# Calculated density, formation energy and volume per atom of crystals of space group I4/mmm that contain oxygen

The values in this table come from r2SCAN calculations in the unnamed plane-wave code and cover the density, formation energy and volume per atom of 10 crystals of space group I4/mmm that contain oxygen.

```
crystal        density (g/cm³)  formation energy (eV/atom)  volume per atom (Å³)
Ba2Ti2S5O                  4.4                      -2.125                 20.74
Bi2TeO2                    9.4                      -0.952                 20.35
Nb2O5                      3.3                      -2.724                 18.84
Ta2O5                      5.6                      -2.911                 18.78
V2O5                       2.8                      -2.243                 15.17
Tl2CuPb2O6                 9.9                      -0.852                 14.93
Ba4ZrHf2TiO12              7.3                      -3.580                 14.17
Ba2SrCaTi4O12              5.3                      -3.410                 12.21
SrLi2Ta2O7                 6.7                      -3.048                 11.81
Zr3TiO8                    5.9                      -3.499                 10.55
```

The table shows a tendency for the volume per atom to increase along with the formation energy. Counter to this tendency, the volume per atom of Tl2CuPb2O6 (14.93 Å³) is smaller than that of Nb2O5 (18.84 Å³), even though the formation energy of Tl2CuPb2O6 is higher (-0.852 eV/atom vs -2.724 eV/atom). Replacing one element by the next heavier one in its group lowers the formation energy at each step: V2O5 -2.243 eV/atom, Nb2O5 -2.724 eV/atom, Ta2O5 -2.911 eV/atom.

Whether each of these crystals can actually be made lies outside what such calculations show, and some exist only on paper.